Calculations with HSEsol in VASP 6.6.1 were carried out for 6 sheets that contain sulfur, and the resulting electron affinity, minimum direct gap and ionisation energy are collected in the table. All structures were relaxed with r2SCAN+D3(BJ) before these calculations were carried out.

| crystal | form | electron affinity (eV) | minimum direct gap (eV) | ionisation energy (eV) |
|---|---|---|---|---|
| HfSnS4 | 2 layers | 6.2 | 1.77 | 7.2 |
| Sb2S3 | single layer | 5.1 | 1.36 | 6.2 |
| Hf2TiSe3S3 | 2 layers | 5.2 | 0.97 | 6.1 |
| WS2 | single layer | 3.8 | 2.31 | 6.1 |
| Bi2Te2S | single layer | 4.5 | 1.69 | 5.9 |
| InSbS | single layer | 3.4 | 2.45 | 5.8 |

A larger minimum direct gap mostly goes together with a smaller electron affinity in this table. Exceptions exist, such as HfSnS4 compared with Sb2S3. The minimum direct gap of HfSnS4 (1.77 eV) is larger than that of Sb2S3 (1.36 eV), but its electron affinity (6.2 eV) is larger than 5.1 eV.